# Calculated bulk modulus, shear modulus, density and formation energy for crystals of space group I-42m

Using UPET and PET-OMat-S, the bulk modulus, shear modulus, density and formation energy were calculated for 19 crystals of space group I-42m, as listed in the table below. Whether all of these crystals can be made is not something these calculations show. A few of them exist only on paper.

| crystal | bulk modulus (GPa) | shear modulus (GPa) | density (g/cm³) | formation energy (eV/atom) |
|---|---|---|---|---|
| Ca2GaAgSe4 | 38.3 | 6.77 | 3.9 | -1.08 |
| NaGa2CuTe4 | 34.2 | 11.49 | 4.8 | -0.37 |
| ZnCdHg2Te4 | 35.0 | 15.19 | 6.5 | -0.31 |
| TaCu3Se4 | 64.8 | 16.86 | 6.4 | -0.34 |
| Mg2AlCuTe4 | 40.5 | 16.93 | 4.3 | -0.59 |
| MgCd2HgS4 | 52.7 | 17.76 | 4.7 | -0.71 |
| TiCdCu2S4 | 72.3 | 19.18 | 4.2 | -0.71 |
| Mg2AlCuSe4 | 53.8 | 22.06 | 3.9 | -0.93 |
| In2CdSnAs4 | 46.0 | 22.73 | 5.3 | -0.18 |
| Mg2AlCuS4 | 65.5 | 25.78 | 2.7 | -1.11 |
| In2CdSnP4 | 57.2 | 31.19 | 4.6 | -0.17 |
| La4Mn3FeSi4 | 25.7 | 31.69 | 5.9 | -0.52 |
| Ga2CdSiAs4 | 58.3 | 32.97 | 4.9 | -0.21 |
| Al4As3P | 70.8 | 41.11 | 3.3 | -0.52 |
| Fe2Co6Ni6PdPt | 176.6 | 84.61 | 10.1 | -0.02 |
| Mn2Fe2Ni7Pt5 | 169.4 | 86.79 | 13.0 | -0.22 |
| TaW14Mo | 275.9 | 124.57 | 17.9 | 0.09 |
| B4AsP3 | 142.5 | 139.61 | 3.6 | -0.31 |
| SiGe2C5 | 221.6 | 196.72 | 4.9 | 0.43 |

Looking at the shear modulus, Ca2GaAgSe4 is at the low end of the table with 6.77 GPa and SiGe2C5 at the high end with 196.72 GPa. The shear modulus mostly rises along with the bulk modulus.

TaCu3Se4 does not fit this tendency. Its bulk modulus is higher than that of La4Mn3FeSi4 (64.8 GPa against 25.7 GPa), yet its shear modulus is lower (16.86 GPa against 31.69 GPa). In the series Mg2AlCuS4 25.78 GPa, Mg2AlCuSe4 22.06 GPa, Mg2AlCuTe4 16.93 GPa, only one element changes, moving down its group, and the shear modulus goes down at every step.